The following table contains the gap between filled and empty levels and defect formation energy of 10 point defects in crystals that contain sulfur. These values were obtained by calculation with PBE+D3(BJ), run in GPAW 26.7.0.

\begin{tabular}{lrrrr}
\hline
crystal & crystal structure & defect & gap between filled and empty levels (eV) & defect formation energy (eV) \\
\hline
Al4Se3S & P3m1 & S vacancy, cell of 31 atoms & 0.70 & 4.02 \\
Mo4Te2Se5S & Pm & S-on-Te antisite (site 1 of 2), cell of 24 atoms & 0.57 & -1.27 \\
GaS & P6\_3/mmc & S vacancy, +1\% biaxial strain in the (0001) plane, cell of 31 atoms & 0.50 & 1.72 \\
PtSnS4 & P2/m & S vacancy (next to 2 Pt and 1 Sn), −2.25\% biaxial strain in the (001) plane, cell of 23 atoms & 0.30 & 2.04 \\
Hf2TiS6 & P-3m1 & Ti-on-Hf antisite, cell of 36 atoms & 0.23 & 0.87 \\
CrWSe2S2 & P3m1 & S vacancy (next to 3 W), cell of 23 atoms & 0.13 & 3.45 \\
ZrTiS4 & P-3m1 & H interstitial, cell of 25 atoms & 0.00 & 0.10 \\
WMoS4 & P-6m2 & S-on-Mo antisite, cell of 24 atoms & 0.00 & 5.88 \\
Hf2TiSe3S3 & P3m1 & S vacancy (site 2 of 3), cell of 35 atoms & 0.00 & 4.18 \\
Mo2TeSe2S & P3m1 & F interstitial, cell of 25 atoms & 0.00 & 0.07 \\
\hline
\end{tabular}

The defect formation energy ranged from -1.27 eV for the S-on-Te antisite in Mo4Te2Se5S to 5.88 eV for the S-on-Mo antisite in WMoS4. Within this table, the gap between filled and empty levels showed no consistent dependence on the defect formation energy. Only neutral defects were considered, and the reference for exchanged atoms was the pure elements.